Listed below are 10 point defects in crystals that contain bromine with their gap between filled and empty levels and substitution energy, all calculated with r2SCAN using GPAW.

```
crystal,crystal structure,defect,gap between filled and empty levels (eV),substitution energy (eV)
BaBr2,Pnma,"I-doped, cell of 24 atoms",4.531,0.57
LiBr,wurtzite,"Cu-doped, cell of 36 atoms",3.285,2.87
Na6BrClO2,Fm-3m,"I-doped, cell of 40 atoms",2.693,0.65
CsAg2Br3,Cmcm,"Cl-doped, cell of 24 atoms",2.637,-0.13
Rb2TeBr6,Fm-3m,"K-doped, cell of 36 atoms",2.130,0.23
CdBr2,–,"Au-doped, sheet, cell of 36 atoms",0.736,3.05
Zn2PBr,P3m1,"As-doped, cell of 36 atoms",0.216,0.18
Rb2SnBr6,Fm-3m,"Ba-doped, cell of 36 atoms",0.000,-1.81
Cu2HgBr4,I-42m,"Ag-doped, cell of 35 atoms",0.000,0.06
Sr2BrN,R-3m,"O-doped, cell of 28 atoms",0.000,-2.72
```

As a tendency, the gap between filled and empty levels increases with the substitution energy. Au-doped CdBr2 has a higher substitution energy than I-doped BaBr2, 3.05 eV against 0.57 eV. Its gap between filled and empty levels is nevertheless smaller, 0.736 eV against 4.531 eV. Only neutral defects are included. Atoms added or removed are exchanged with the pure elements.